This table covers 11 crystals of four elements. Its columns give the minimum direct gaps, computed with r2SCAN0 using VASP 6.6.1. The geometries were fixed in advance. They had been relaxed with PBE+D3(BJ). The mean atomic mass needs no calculation of this kind. You can read it off the formula.

| crystal | minimum direct gap (eV) | mean atomic mass (u) |
|---|---|---|
| MgAl2SiO6 (P-3m1) | 4.36 | 20.23 |
| HfSnSeS3 (P3m1) | 3.25 | 78.73 |
| Ga3InSeS3 (P3m1) | 3.02 | 62.39 |
| ZrSnSeS3 (P3m1) | 3.00 | 64.18 |
| W2Mo2SeS7 (Pm) | 2.77 | 71.91 |
| GaInSeS (P-6m2) | 2.44 | 73.89 |
| InCuP2Se6 (P-31c) | 2.14 | 71.41 |
| PtSnSe2S2 (Pm) | 1.87 | 89.31 |
| Hf2TiSe3S3 (P3m1) | 1.79 | 81.99 |
| BiSbTe2Se (Cm) | 1.17 | 132.98 |
| ZnCdAsBr (R3m) | 0.74 | 83.15 |

In the table, MgAl2SiO6 has the largest minimum direct gap. That value is 4.36 eV. At the other end sits ZnCdAsBr, with 0.74 eV. Put the mean atomic mass next to the minimum direct gap. Where the mean atomic mass is higher, the minimum direct gap is mostly smaller. Compare HfSnSeS3 with InCuP2Se6. The mean atomic mass is 78.73 u for HfSnSeS3 and 71.41 u for InCuP2Se6. The minimum direct gap is 3.25 eV for HfSnSeS3 and 2.14 eV for InCuP2Se6. So here the trend breaks, since the minimum direct gap of HfSnSeS3 is larger.